Calculations with rev-vdW-DF2 in Quantum ESPRESSO gave the formation energy and band gap of 12 crystals that contain bismuth. The table below shows the results. The mean atomic mass depends only on the formula. The calculations do not affect it.

<table>
<tr><th>crystal</th><th>structure</th><th>formation energy (eV/atom)</th><th>band gap (eV)</th><th>mean atomic mass (u)</th></tr>
<tr><td>AuBiF4</td><td>Cmmm</td><td>-1.578</td><td>0.40</td><td>80.32</td></tr>
<tr><td>InBi3Se6</td><td>R-3m</td><td>-0.409</td><td>0.34</td><td>121.56</td></tr>
<tr><td>GaBiTeSe2</td><td>Cm</td><td>-0.340</td><td>0.22</td><td>112.85</td></tr>
<tr><td>Bi6Te3Se4S2</td><td>P-1</td><td>-0.318</td><td>0.70</td><td>134.45</td></tr>
<tr><td>Bi2Te2Se</td><td>R-3m</td><td>-0.305</td><td>0.15</td><td>150.43</td></tr>
<tr><td>In3BiTe4Se2</td><td>R3m</td><td>-0.302</td><td>0.00</td><td>122.18</td></tr>
<tr><td>Bi3SbTe6</td><td>R3m</td><td>-0.200</td><td>0.19</td><td>151.43</td></tr>
<tr><td>CdBi2Sb2Te7</td><td>P3m1</td><td>-0.195</td><td>0.16</td><td>138.92</td></tr>
<tr><td>GaGeBi3Te7</td><td>P3m1</td><td>-0.176</td><td>0.00</td><td>138.54</td></tr>
<tr><td>GaGe2BiTe5</td><td>P3m1</td><td>-0.141</td><td>0.00</td><td>118.00</td></tr>
<tr><td>GaGe2BiTe5</td><td>R3m</td><td>-0.139</td><td>0.00</td><td>118.00</td></tr>
<tr><td>GaGe3BiTe6</td><td>R3m</td><td>-0.134</td><td>0.00</td><td>114.74</td></tr>
</table>

The mean band gap is 0.00 eV for the 4 crystals that contain germanium. It is 0.27 eV for the rest. The table shows a tendency. The higher the formation energy, the smaller the band gap, in most cases.

The tendency does not hold for Bi6Te3Se4S2 and InBi3Se6. The formation energy of Bi6Te3Se4S2 is higher: -0.318 eV/atom against -0.409 eV/atom. But its band gap is larger: 0.70 eV against 0.34 eV. Bi3SbTe6 and Bi2Te2Se likewise depart from the pattern. Although Bi3SbTe6 has a higher formation energy (-0.200 eV/atom versus -0.305 eV/atom), its band gap is larger (0.19 eV versus 0.15 eV).